# Mean nearest-neighbour distance and formation energy computed for crystals of space group P3m1

We calculate the mean nearest-neighbour distance and formation energy of 14 crystals of space group P3m1 with r2SCAN+D3(BJ) in GPAW, and the following table reports the results. The formula of each crystal fixes its mean atomic mass, so this column is not a computed result.

| crystal | mean nearest-neighbour distance (Å) | formation energy (eV/atom) | mean atomic mass (u) |
|---|---|---|---|
| Ga2AsP | 2.39 | -0.45 | 61 |
| GeSeS | 2.46 | -0.26 | 61 |
| GaInTeSe2 | 2.70 | -0.46 | 94 |
| ZnBeO2 | 1.72 | -2.14 | 27 |
| HfTeSe | 2.74 | -1.27 | 128 |
| AlB5P3N3 | 1.73 | -0.31 | 18 |
| GaInSe2 | 2.55 | -0.66 | 86 |
| NbRe3Se3S5 | 2.44 | -0.55 | 87 |
| Zn2HgS3 | 2.35 | -0.76 | 71 |
| PtSnSe3S | 2.57 | -0.47 | 97 |
| GeSnSeS3 | 2.52 | -0.39 | 61 |
| Pt5Te3Se6S | 2.55 | -0.41 | 124 |
| Hf2TeSe3 | 2.72 | -1.23 | 120 |
| InB5P3N3 | 1.76 | -0.26 | 25 |

The mean nearest-neighbour distance spans a range from 1.72 Å for ZnBeO2 to 2.74 Å for HfTeSe. The mean atomic mass and the mean nearest-neighbour distance largely move together: where the mean atomic mass is higher, the mean nearest-neighbour distance is usually larger too. Compare Pt5Te3Se6S with GaInTeSe2. The mean atomic mass of Pt5Te3Se6S is higher (124 u against 94 u), while its mean nearest-neighbour distance is smaller (2.55 Å against 2.70 Å). Likewise, NbRe3Se3S5 reaches a higher mean atomic mass than GeSnSeS3 (87 u versus 61 u) and still has a smaller mean nearest-neighbour distance, with 2.44 Å against 2.52 Å.

The calculations say nothing about whether all of these crystals can be made. Some of them are purely hypothetical.